Calculated density of states near the Fermi level, mean nearest-neighbour distance and density of crystals that contain indium

This table gives the density of states near the Fermi level, mean nearest-neighbour distance and density of 12 crystals that contain indium. The figures were calculated, using rSCAN within VASP. Unlike the other columns, the mean atomic mass is fixed by the formula and was not computed.

```
crystal             mean atomic mass (u)  DOS within 0.2 eV of the Fermi level (states/eV per atom)  mean nearest-neighbour distance (Å)  density (g/cm³)
InSi (wurtzite)                       71                                                       0.48                               2.5684            4.424
In2O (Pn-3m)                          82                                                       0.42                               2.1795            6.397
Ti2InN (R3m)                          56                                                       0.56                               2.3121            6.513
LiIn2Rh (Heusler)                     85                                                       0.35                               2.8021            8.321
InCuSnBi (P3m1)                      127                                                       0.49                               2.7818            8.330
In2NiAg (P3m1)                        99                                                       0.49                               2.6856            8.605
In3Ni2Pd (Cmmm)                       95                                                       0.48                               2.6569            8.661
In4CoAu (R-3m)                       119                                                       0.56                               2.6576            9.211
HfIn3N4 (Pm-3m)                       72                                                       0.27                               2.3323            9.473
InNi3 (Cu3Au type)                    73                                                       0.73                               2.6140            9.561
LiIn2Ir (Heusler)                    107                                                       0.35                               2.8078           10.446
InPd (CsCl type)                     111                                                       0.32                               2.8332           10.493
```

There is a tendency, rather than a strict rule, for a larger mean nearest-neighbour distance to accompany a higher mean atomic mass. One case running against this is InSi, whose mean nearest-neighbour distance (2.5684 Å) exceeds that of In2O (2.1795 Å) while its mean atomic mass (71 u) is lower than that of In2O (82 u).

Compare LiIn2Rh and InCuSnBi: their mean nearest-neighbour distances are almost equal, at 2.8021 Å and 2.7818 Å, whereas their mean atomic masses differ markedly, at 85 u and 127 u. For the mean nearest-neighbour distance, the extremes are InPd (2.8332 Å) and In2O (2.1795 Å), the former being the largest and the latter the smallest.